## Computed maximum atomic spin moments for a set of crystals of three elements

The following table summarises calculated maximum atomic spin moments for 15 crystals of three elements, obtained with LDA in ABINIT 10.8.3. The crystal structures were not relaxed with the method used for the properties but, in a preceding step, with PBEsol. Of the quantities in the table, the mean atomic mass is the one that follows from the formula rather than from a calculation.

```
crystal                    mean atomic mass (u)  max. spin moment of an atom (μB)
MnGa2O4 (spinel)                          36.91                             4.114
CsCrCl3 (P6_3/mmc)                        58.25                             3.288
FeCoPt (Imm2)                            103.29                             2.649
Cs2MnF6 (Fm-3m)                           48.31                             2.624
Al2CoO4 (spinel)                          25.27                             2.411
Cs2CrF6 (Fm-3m)                           47.98                             1.808
BaCrO3 (cubic perovskite)                 47.46                             1.697
NbVO4 (P-4m2)                             34.64                             1.550
Mn3AlC (Pm-3m)                            40.76                             1.203
Ga2CuO4 (spinel)                          38.14                             0.545
MgCuO2 (P-4m2)                            29.96                             0.526
FeCoPt2 (Pmmm)                           126.23                             0.000
ZnNiPt2 (P4/mmm)                         128.56                             0.000
Al2CoCu (P4/mmm)                          44.11                             0.000
TiVN2 (P-3m1)                             31.71                             0.000
```

- Here the mean atomic mass varies without any evident dependence on the maximum atomic spin moment.
- Taking the 3 crystals that contain manganese as one group, their mean maximum atomic spin moment comes to 2.647 μB, against 1.206 μB for all other crystals in the table.
- FeCoPt and Cs2MnF6 have almost the same maximum atomic spin moment, 2.649 μB and 2.624 μB, yet their values of the mean atomic mass differ clearly, at 103.29 u and 48.31 u.